The table below lists the volume per atom and density of states near the Fermi level of 9 crystals of three elements. All values were calculated with PBEsol in VASP 6.6.1.

```
crystal         structure  volume per atom (Å³)  DOS within 0.2 eV of the Fermi level (states/eV per atom)
Al2CoRu            I4/mmm                12.290                                                       0.51
ScCuSn       half-Heusler                19.388                                                       0.17
ZrCoH2               Cmmm                 8.474                                                       0.49
ZnAl4Ni              I422                14.589                                                       0.35
AlCoNi               I4mm                11.141                                                       1.35
PdPtTe4              C2/m                24.061                                                       0.45
HfSiS4               Cmmm                19.252                                                       0.12
PdPtGe               Amm2                15.003                                                       0.24
RbAgF3   cubic perovskite                16.266                                                       0.27
```

The density of states near the Fermi level ranges from 0.12 states/eV per atom for HfSiS4 to 1.35 states/eV per atom for AlCoNi. The volume per atom and the density of states near the Fermi level tend to move in opposite directions here: a larger volume per atom usually comes with a lower density of states near the Fermi level. The trend does not hold for PdPtTe4 and PdPtGe. The volume per atom is 24.061 Å³ for PdPtTe4 and 15.003 Å³ for PdPtGe, while the density of states near the Fermi level is 0.45 states/eV per atom and 0.24 states/eV per atom respectively, so the density of states near the Fermi level of PdPtTe4 is higher. The 3 crystals that contain cobalt have a mean density of states near the Fermi level of 0.78 states/eV per atom, compared with 0.27 states/eV per atom for the others.